### Table of mean nearest-neighbour distance and density for crystals of space group P4mm

The mean nearest-neighbour distance and density of 10 crystals of space group P4mm follow. They were calculated with UPET 0.3.1, using PET-OMat-S. Mean atomic mass comes from the chemical formula alone, not from the calculations.

| crystal | mean nearest-neighbour distance (Å) | mean atomic mass (u) | density (g/cm³) |
|---|---|---|---|
| Li4Mn4As3P | 2.473 | 41.94 | 4.777 |
| TiCrRu2N2 | 1.997 | 55.00 | 8.184 |
| Mn2Ni3Cu3 | 2.519 | 59.57 | 8.349 |
| Hf2VMoN4 | 2.094 | 69.99 | 10.782 |
| TiCo3Rh3Mo | 2.567 | 78.67 | 10.102 |
| Al2CoPtRu2 | 2.551 | 85.02 | 10.449 |
| Cu3Ag3Sn2 | 2.777 | 93.96 | 9.054 |
| HfTiRu3 | 2.655 | 105.91 | 11.178 |
| Fe2Co3Pt3 | 2.542 | 109.22 | 13.939 |
| Hg3Pb3Se4S2 | 2.823 | 133.61 | 8.356 |

In most cases a higher mean atomic mass goes with a larger mean nearest-neighbour distance. This is a tendency, not a law. Compare Fe2Co3Pt3 and TiCo3Rh3Mo. The mean atomic mass of Fe2Co3Pt3 is higher: 109.22 u against 78.67 u. But its mean nearest-neighbour distance is smaller: 2.542 Å against 2.567 Å. Hg3Pb3Se4S2 has the largest mean nearest-neighbour distance in the table, 2.823 Å. TiCrRu2N2 has the smallest mean nearest-neighbour distance, 1.997 Å.